### Progress table: shear modulus and lattice parameter a of crystals with the spinel structure

So far I have finished 8 crystals with the spinel structure. The table shows their shear modulus and lattice parameter a, all calculated with MACE-MPA-0 in MACE.

| crystal | shear modulus (GPa) | a (Å) |
|---|---|---|
| Lu2HgS4 | 20.6 | 11.1909 |
| CuRh2Te4 | 21.9 | 11.0655 |
| In2CuO4 | 41.2 | 9.0415 |
| Sc2ZnO4 | 70.0 | 8.8192 |
| Zn2SnO4 | 48.6 | 8.7507 |
| MgRh2O4 | 35.3 | 8.6606 |
| MgCr2O4 | 60.4 | 8.4709 |
| Ge2SiN4 | 194.3 | 8.1292 |

I find the highest shear modulus for Ge2SiN4, at 194.3 GPa, and the lowest shear modulus for Lu2HgS4, at 20.6 GPa. As far as I can see, the shear modulus tends to run against the lattice parameter a: where the lattice parameter a is larger, the shear modulus is usually lower. I note an exception in Sc2ZnO4 compared with MgRh2O4: its lattice parameter a is larger (8.8192 Å versus 8.6606 Å), while its shear modulus is higher (70.0 GPa versus 35.3 GPa).